## How crystals that contain magnesium compare in effective electron mass, mean nearest-neighbour distance and density

The effective electron mass, mean nearest-neighbour distance and density shown for these 19 crystals that contain magnesium are calculated values, obtained with r2SCAN in VASP 6.6.1. Some of the crystals in this list exist only on paper, and calculations of this kind do not reveal which of them can be made.

```
crystal         structure  electron mass (mₑ)  mean nearest-neighbour distance (Å)  density (g/cm³)
MgCl2              Pna2_1                 0.4                                2.338              1.9
Mg2AsBr               R3m                 0.2                                2.551              2.9
Mg4TeSe3            P-43m                 0.3                                2.611              3.4
Mg2Zn3TeS4            R3m                 0.2                                2.394              3.7
Mg2Si2GeO8           C2/m                 0.4                                1.709              3.7
Mg2AlCuSe4          I-42m                 0.2                                2.448              4.0
SrMg2Sb2            P-3m1                 0.3                                2.978              4.1
MgZnSe2             I-42d                 0.2                                2.489              4.2
MgCd4S5               I-4                 0.2                                2.497              4.2
Mg2CdGe3O6             Cm                 0.5                                1.941              4.6
MgVSbO6                Cm                 3.4                                1.839              4.7
YMgNO              P4/mmm                 0.3                                2.257              4.7
Mg2Zn5O7              R3m                 0.3                                1.972              4.9
MgCd3S4             Pm-3m                 0.2                                2.705              5.1
MgCd7Se8             P3m1                 0.1                                2.641              5.2
Mg2In2CdSiO8           Cm                 0.3                                1.927              5.4
Mg2Zn3Cd2HgTe8         Cm                 0.1                                2.706              5.4
MgHg2Te3            I-4m2                 0.1                                2.820              6.4
La2MgSiO6          P4/mmm                 0.6                                1.985              6.4
```

Crystals with a larger effective electron mass tend to have a smaller mean nearest-neighbour distance. One pair that goes against it is SrMg2Sb2 and Mg2AsBr. Although SrMg2Sb2 has the larger effective electron mass, 0.3 mₑ compared with 0.2 mₑ, its mean nearest-neighbour distance of 2.978 Å is larger than the 2.551 Å of Mg2AsBr. Of all the crystals listed, SrMg2Sb2 has the largest mean nearest-neighbour distance (2.978 Å) and Mg2Si2GeO8 the smallest mean nearest-neighbour distance (1.709 Å).